Results for crystals that contain germanium: minimum direct gap and maximum zone-centre phonon frequency without LO shift

Using CP2K with PBEsol, we calculated the minimum direct gap and maximum zone-centre phonon frequency without LO shift of 16 crystals that contain germanium. The table summarizes the values. The mean atomic mass in the table is not a result of the calculations. It follows directly from the formula.

```
crystal            minimum direct gap (eV)  mean atomic mass (u)  max. phonon at Γ, no LO shift (cm⁻¹)
Si4Ge3Sn (Pmm2)                      0.305                  56.1                                 391.1
TiGe2SnO6 (Fm-3m)                    1.786                  40.8                                 846.6
GeSnTeS (R3m)                        0.220                  87.8                                 190.4
Si3Ge4Sn (I-42m)                     0.475                  61.7                                 391.7
Ge7Te6Se (R3)                        0.331                  96.6                                 169.7
Hf2GeN4 (P2_1/m)                     1.522                  69.4                                 869.7
RbLiGe2 (Imm2)                       0.744                  59.4                                 326.4
Si3Ge (R3m)                          1.041                  39.2                                 489.1
Si11Ge3 (R3m)                        0.853                  37.6                                 505.3
SiGeSnO6 (P2)                        2.691                  35.0                                1066.0
Si2GeS6 (C222)                       1.284                  35.7                                 562.5
ZrGeO3 (Amm2)                        2.905                  42.4                                 616.2
Ge4SnTe2S3 (R3m)                     0.310                  76.1                                 238.3
ZrGeO4 (C2/m)                        3.458                  38.0                                 870.7
TiGeO4 (Cmmm)                        1.113                  30.7                                 789.7
KLiGe2 (Imm2)                        0.808                  47.8                                 314.1
```

The highest maximum zone-centre phonon frequency without LO shift in the table belongs to SiGeSnO6 (1066.0 cm⁻¹), and the lowest belongs to Ge7Te6Se (169.7 cm⁻¹). In most cases, a larger minimum direct gap goes together with a higher maximum zone-centre phonon frequency without LO shift. Compare ZrGeO3 and Hf2GeN4: the minimum direct gap is larger for ZrGeO3 (2.905 eV as opposed to 1.522 eV), yet the maximum zone-centre phonon frequency without LO shift of ZrGeO3 is lower, at 616.2 cm⁻¹ against 869.7 cm⁻¹. In the comparison of Ge7Te6Se with Si4Ge3Sn, the tendency is broken as well. The minimum direct gap is 0.331 eV for Ge7Te6Se and 0.305 eV for Si4Ge3Sn, so Ge7Te6Se has the larger minimum direct gap. The maximum zone-centre phonon frequency without LO shift of Ge7Te6Se is still lower, with 169.7 cm⁻¹ against 391.1 cm⁻¹. Taking the 5 crystals that contain oxygen as one group, their mean maximum zone-centre phonon frequency without LO shift is 837.8 cm⁻¹. The remaining crystals have a mean of 404.4 cm⁻¹.

Calculations of this kind do not show whether all of these crystals can be made, and some of them exist only on paper.